## Worked example: change in volume per atom and distance to the site's neighbours of antimony-doped crystals

This table gives calculated values of change in volume per atom and distance to the site's neighbours for 6 antimony-doped crystals. The calculations were done with PBE in Quantum ESPRESSO.

| crystal | crystal structure | defect | change in volume (%) | mean distance to neighbours (Å) |
|---|---|---|---|---|
| YPtBi | half-Heusler | Sb-doped, cell of 24 atoms | -0.700 | 2.856 |
| BeSnAs2 | R3m | Sb-doped, cell of 28 atoms | 0.485 | 2.681 |
| InCo3SnS2 | R-3m | Sb-doped, cell of 28 atoms | -0.187 | 2.637 |
| HfGeO4 | I4_1/a | Sb-doped, cell of 24 atoms | 1.966 | 2.278 |
| HfTiNi2O6 | R3 | Sb-doped, cell of 40 atoms | 4.120 | 2.261 |
| ZrTiPb2O6 | I4mm | Sb-doped, cell of 40 atoms | -0.947 | 2.156 |

The largest distance to the site's neighbours in this table is that of Sb-doped YPtBi, 2.856 Å, while the smallest is that of Sb-doped ZrTiPb2O6, 2.156 Å. For these crystals, the distance to the site's neighbours and the change in volume per atom do not appear to be related in any clear way. Averaged over the 3 crystals that contain oxygen, the distance to the site's neighbours is 2.232 Å, compared with 2.725 Å for the remaining crystals.